## Films with (110) faces: minimum direct gap and ionisation energy

Here we compare 8 films with (110) faces by their minimum direct gap and ionisation energy. All values come from calculations with PW91 in VASP. PBEsol provides the relaxed crystal structures that these calculations start from.

```json
[
  {"crystal": "ZnCdTe2(110)", "crystal structure": "I-42d", "film": "11.1 Å", "minimum direct gap (eV)": 1.5, "ionisation energy (eV)": 5.228},
  {"crystal": "InAs(110)", "crystal structure": "zinc blende", "film": "10.8 Å", "minimum direct gap (eV)": 0.7, "ionisation energy (eV)": 4.887},
  {"crystal": "MgS(110)", "crystal structure": "rock salt", "film": "5.5 Å", "minimum direct gap (eV)": 0.8, "ionisation energy (eV)": 4.725},
  {"crystal": "InAlN2(110)", "crystal structure": "I-42d", "film": "5.0 Å", "minimum direct gap (eV)": 0.8, "ionisation energy (eV)": 5.062},
  {"crystal": "Al5Ga2N7(110)", "crystal structure": "–", "film": "11 Å, Ga at the surface", "minimum direct gap (eV)": 2.6, "ionisation energy (eV)": 6.018},
  {"crystal": "HfSiO4(110)", "crystal structure": "I4_1/amd", "film": "9.3 Å", "minimum direct gap (eV)": 4.5, "ionisation energy (eV)": 7.956},
  {"crystal": "ZrSiO4(110)", "crystal structure": "F-43m", "film": "11.7 Å", "minimum direct gap (eV)": 1.0, "ionisation energy (eV)": 5.582},
  {"crystal": "ZnTe(110)", "crystal structure": "zinc blende", "film": "6.4 Å", "minimum direct gap (eV)": 1.9, "ionisation energy (eV)": 5.216}
]
```

The minimum direct gap ranges from 0.7 eV for InAs(110) to 4.5 eV for HfSiO4(110). When we move to crystals whose ionisation energy is higher, the minimum direct gap mostly becomes larger too. ZrSiO4(110) runs against this tendency: its ionisation energy is higher than that of ZnTe(110) (5.582 eV against 5.216 eV), yet its minimum direct gap is smaller (1.0 eV against 1.9 eV).